Maximum zone-centre phonon frequency without LO shift, product of resistivity and mean free path and mean nearest-neighbour distance for a set of crystals that contain zinc

The table below lists the maximum zone-centre phonon frequency without LO shift, product of resistivity and mean free path and mean nearest-neighbour distance of 8 crystals that contain zinc, calculated with PBEsol in the unnamed plane-wave code.

```json
[
  {"crystal": "YZn", "structure": "CsCl type", "max. phonon at Γ, no LO shift (cm⁻¹)": 148, "resistivity × mean free path (×10⁻¹⁶ Ω m²)": 10.04, "mean nearest-neighbour distance (Å)": 3.05},
  {"crystal": "ZnInSb", "structure": "P4/nmm", "max. phonon at Γ, no LO shift (cm⁻¹)": 170, "resistivity × mean free path (×10⁻¹⁶ Ω m²)": 14.44, "mean nearest-neighbour distance (Å)": 2.93},
  {"crystal": "Zn2CdCu", "structure": "P4/mmm", "max. phonon at Γ, no LO shift (cm⁻¹)": 187, "resistivity × mean free path (×10⁻¹⁶ Ω m²)": 10.71, "mean nearest-neighbour distance (Å)": 2.60},
  {"crystal": "MgZnSn", "structure": "half-Heusler", "max. phonon at Γ, no LO shift (cm⁻¹)": 200, "resistivity × mean free path (×10⁻¹⁶ Ω m²)": 19.94, "mean nearest-neighbour distance (Å)": 2.75},
  {"crystal": "Zn3In2", "structure": "R-3m", "max. phonon at Γ, no LO shift (cm⁻¹)": 207, "resistivity × mean free path (×10⁻¹⁶ Ω m²)": 9.92, "mean nearest-neighbour distance (Å)": 2.67},
  {"crystal": "TiZn3", "structure": "Fm-3m", "max. phonon at Γ, no LO shift (cm⁻¹)": 249, "resistivity × mean free path (×10⁻¹⁶ Ω m²)": 15.21, "mean nearest-neighbour distance (Å)": 2.64},
  {"crystal": "TiZn3", "structure": "Cu3Au type", "max. phonon at Γ, no LO shift (cm⁻¹)": 265, "resistivity × mean free path (×10⁻¹⁶ Ω m²)": 9.00, "mean nearest-neighbour distance (Å)": 2.73},
  {"crystal": "ZnNi", "structure": "P4/mmm", "max. phonon at Γ, no LO shift (cm⁻¹)": 267, "resistivity × mean free path (×10⁻¹⁶ Ω m²)": 9.61, "mean nearest-neighbour distance (Å)": 2.48}
]
```

Of the crystals in the table, ZnNi has the highest maximum zone-centre phonon frequency without LO shift (267 cm⁻¹) and YZn the lowest (148 cm⁻¹). A tendency can be observed for the maximum zone-centre phonon frequency without LO shift to be lower in crystals whose mean nearest-neighbour distance is larger, though not without exceptions.

The tendency does not hold for TiZn3 (Cu3Au type) and Zn2CdCu. The mean nearest-neighbour distance is 2.73 Å for TiZn3 (Cu3Au type) and 2.60 Å for Zn2CdCu, but the maximum zone-centre phonon frequency without LO shift of TiZn3 (Cu3Au type), 265 cm⁻¹, is higher than the 187 cm⁻¹ of Zn2CdCu. A similar mean nearest-neighbour distance, 2.75 Å for MgZnSn and 2.73 Å for TiZn3 (Cu3Au type), does not imply a similar maximum zone-centre phonon frequency without LO shift: the values are 200 cm⁻¹ and 265 cm⁻¹.